Point defects in crystals that contain bismuth compared by change in volume per atom and distance to the site's neighbours

The table lists the change in volume per atom and distance to the site's neighbours of 16 point defects in crystals that contain bismuth, calculated with PBEsol in GPAW.

| crystal | crystal structure | defect | change in volume (%) | mean distance to neighbours (Å) |
|---|---|---|---|---|
| Y2NiPdBi2 | R3m | Au-doped, cell of 24 atoms | 2.4 | 2.912 |
| Li3Bi | Fm-3m | 2.08% In | 2.2 | 3.027 |
| InBi | zinc blende | Pb-doped, cell of 32 atoms | 1.1 | 3.017 |
| LiBi | P4/mmm | 12.5% Zn | 0.4 | 3.198 |
| Na3Bi | Fm-3m | Ge-doped, cell of 32 atoms | -1.2 | 3.184 |
| AlGaBiAs | I2_12_12_1 | 12.5% Si, +2% biaxial strain in the (001) plane | -0.3 | 2.578 |
| ZrCoBi | half-Heusler | Pb-doped, cell of 24 atoms | 0.1 | 2.677 |
| Nb6BiSb | Pm-3 | Sn-doped, cell of 32 atoms | 0.2 | 2.945 |
| KBi2 | cubic Laves | Y-doped, cell of 24 atoms | -0.8 | 3.870 |
| GaCu2Bi | P-6m2 | Sb-doped, cell of 32 atoms | -0.8 | 2.614 |
| K2NbBiO6 | Fm-3m | W-doped, cell of 40 atoms | 0.7 | 1.959 |
| LuNiBi | half-Heusler | 25% Au | 5.8 | 2.860 |
| PdBi | NiAs type | 25% Sb | -2.2 | 2.783 |
| LuPtBi | half-Heusler | 25% Ni | -2.7 | 2.776 |
| Ca3BiN | Pm-3m | 14.3% Sn | -0.2 | 3.400 |
| In5BiSb4 | Imm2 | 25% Se | -0.6 | 2.753 |

In this table, distance to the site's neighbours and change in volume per atom show no clear relation. The largest distance to the site's neighbours belongs to Y-doped KBi2, at 3.870 Å, and the smallest distance to the site's neighbours to W-doped K2NbBiO6, at 1.959 Å.